Calculated work function, density of states near the Fermi level, surface energy and mean nearest-neighbour distance of films with (110) faces

Calculations with r2SCAN, carried out in VASP, yielded the work function, density of states near the Fermi level, surface energy and mean nearest-neighbour distance of the 15 films with (110) faces shown in the table.

| crystal | crystal structure | film | work function (eV) | DOS within 0.2 eV of the Fermi level (states/eV per atom) | surface energy (J/m²) | mean nearest-neighbour distance (Å) |
|---|---|---|---|---|---|---|
| SrCd(110) | CsCl type | 14.0 Å | 2.882 | 0.696 | 0.562 | 3.43 |
| YHg(110) | CsCl type | 10.4 Å | 3.624 | 1.060 | 1.027 | 3.17 |
| LaSe(110) | rock salt | 6.4 Å | 2.284 | 0.546 | 0.937 | 2.98 |
| AuSn(110) | P4/mmm | 14.6 Å | 4.315 | 0.398 | 0.427 | 2.96 |
| GaSnTe2(110) | P4/mmm | 6.1 Å | 4.451 | 0.466 | 0.143 | 2.88 |
| Ta(110) | bcc | 13.9 Å | 4.821 | 1.223 | 2.534 | 2.81 |
| LiLu2Pt(110) | Heusler | 4.8 Å | 3.396 | 1.075 | 1.114 | 2.80 |
| CuPt2W(110) | P4/mmm | 7.8 Å | 5.008 | 0.631 | 2.542 | 2.65 |
| W6Mo(110) | C2/m | 8.7 Å | 4.594 | 0.719 | 3.729 | 2.63 |
| Nb2Mo3(110) | I4/mmm | 4.5 Å | 4.363 | 1.142 | 2.756 | 2.57 |
| V2In(110) | I4/mmm | 11.2 Å | 4.527 | 0.935 | 1.961 | 2.53 |
| NiPtRu2(110) | Pmmm | 6.5 Å | 5.151 | 1.370 | 2.119 | 2.52 |
| NiRu(110) | P4/mmm | 7.2 Å | 4.956 | 1.604 | 2.831 | 2.49 |
| NiRu2Si2Ge(110) | P4/mmm | 6.3 Å | 4.886 | 0.459 | 1.135 | 2.44 |
| NiCu2Ag(110) | P4mm | 3.8 Å | 4.745 | 0.867 | 1.566 | 2.42 |

Values of work function extend from 2.284 eV, calculated for LaSe(110), up to 5.151 eV, calculated for NiPtRu2(110). In most cases, the work function is smaller where the mean nearest-neighbour distance is larger. One departure is seen for Ta(110), whose mean nearest-neighbour distance of 2.81 Å is larger than the 2.57 Å of Nb2Mo3(110), while its work function of 4.821 eV is larger than the 4.363 eV of Nb2Mo3(110). Although the mean nearest-neighbour distance is almost equal for LaSe(110) (2.98 Å) and AuSn(110) (2.96 Å), the work function differs markedly, being 2.284 eV and 4.315 eV respectively.